We have now calculated the work function and density of states near the Fermi level for 9 sheets that contain sulfur, using optB88-vdW in CP2K, and the results are collected in the table. Before these calculations, we relaxed all structures with PBE+D3(BJ).

| crystal | form | work function (eV) | DOS within 0.2 eV of the Fermi level (states/eV per atom) |
|---|---|---|---|
| NbS2 | 3 layers | 6.33 | 0.87 |
| VWS4 | 3 layers | 6.12 | 0.50 |
| NbMoS4 | single layer | 6.23 | 0.50 |
| TaS2 | single layer | 5.31 | 0.49 |
| Nb2WMoS8 | 2 layers | 6.25 | 0.49 |
| NbSnS4 | single layer | 6.09 | 0.46 |
| TaWS4 | 4 layers | 6.10 | 0.44 |
| Zr2HfTaS8 | single layer | 5.60 | 0.35 |
| TaNbPdS6 | 2 layers | 5.73 | 0.16 |

Where the work function is larger, the density of states near the Fermi level is usually higher too. A case that breaks the pattern is TaWS4 next to TaS2. Its work function is larger, 6.10 eV compared with 5.31 eV, and still its density of states near the Fermi level is lower, 0.44 states/eV per atom compared with 0.49 states/eV per atom. Likewise, Nb2WMoS8 has a larger work function than VWS4 (6.25 eV and 6.12 eV), while its density of states near the Fermi level is lower, with 0.49 states/eV per atom for Nb2WMoS8 and 0.50 states/eV per atom for VWS4. Averaged over the 4 crystals that contain tantalum, the density of states near the Fermi level is 0.36 states/eV per atom. The other crystals average 0.56 states/eV per atom. The density of states near the Fermi level ranges from 0.16 states/eV per atom for TaNbPdS6 up to 0.87 states/eV per atom for NbS2.